For each of 13 crystals of space group P1 that contain phosphorus, the table gives the formation energy and lattice parameter b as calculated with PBE in the unnamed plane-wave code.

```
crystal        formation energy (eV/atom)   b (Å)
AlIn5SbAs3PN                        -0.13  7.2576
In7Sb3As3P                          -0.17  7.7664
Al2Ga8Sb6As3P                       -0.23  8.4955
Al2Ga8Sb6AsP3                       -0.24  8.4224
Ga7Sb3As3P                          -0.25  7.2310
Ga7Sb3As2P2                         -0.26  7.1867
Al3In3Sb2AsP3                       -0.28  7.2357
Al7Sb3As3P                          -0.35  7.2279
MgZnSi2P3N                          -0.45  6.3441
Al2Ga3InP6                          -0.46  6.8315
Mg2Zn2Si4P5N3                       -0.49  6.2468
Mg2Zn2Si4P3N5                       -0.65  5.9973
In4AsPO10                           -1.59  6.5232
```

At the top of the formation energy range is AlIn5SbAs3PN with -0.13 eV/atom, and at the bottom is In4AsPO10 with -1.59 eV/atom. Where the lattice parameter b is larger, the formation energy is mostly higher too.

An exception to this is Al2Ga8Sb6As3P. Its lattice parameter b (8.4955 Å) is larger than that of AlIn5SbAs3PN (7.2576 Å), yet its formation energy (-0.23 eV/atom) is lower than the -0.13 eV/atom of AlIn5SbAs3PN. I split the table into the 8 crystals that contain antimony and the others. The mean formation energy is -0.24 eV/atom in the first group and -0.73 eV/atom in the second.